The table lists mean nearest-neighbour distance, formation energy and density for 11 crystals that contain tin, calculated with PET-OMat-S in UPET.

```
crystal      structure  mean nearest-neighbour distance (Å)  formation energy (eV/atom)  density (g/cm³)
Al6Sn             C2/m                                2.829                       0.079             3.58
K2SnI6          P4/mnc                                3.104                      -0.977             3.97
Si3Ge2Sn          P3m1                                2.451                       0.101             4.05
Ti2Si3Sn2C3        R3m                                2.150                       0.290             4.79
Si2Ge3Sn2C        Fmm2                                2.219                       0.247             4.99
Sn4Te2SeS         Pmm2                                2.987                      -0.342             5.86
SnPb5S6           C2/m                                2.963                      -0.530             6.98
AgSnSb3             Cm                                3.008                       0.177             7.63
ScMn6Sn6        P6/mmm                                2.747                      -0.144             7.93
Cu2AgSn           Ama2                                2.681                       0.046             9.02
Co3Cu3Sn2          R3m                                2.576                       0.123             9.18
```

No crystal here exceeds the formation energy of Ti2Si3Sn2C3, which is 0.290 eV/atom, and none falls below that of K2SnI6, which is -0.977 eV/atom. There is a tendency for the mean nearest-neighbour distance to be smaller in crystals whose formation energy is higher. An exception appears with AgSnSb3 (formation energy 0.177 eV/atom, mean nearest-neighbour distance 3.008 Å) and ScMn6Sn6 (formation energy -0.144 eV/atom, mean nearest-neighbour distance 2.747 Å): the crystal with the higher formation energy, AgSnSb3, has the larger mean nearest-neighbour distance. Of the crystals in the table, 3 contain silicon. Their mean formation energy is 0.213 eV/atom, and that of the others is -0.196 eV/atom.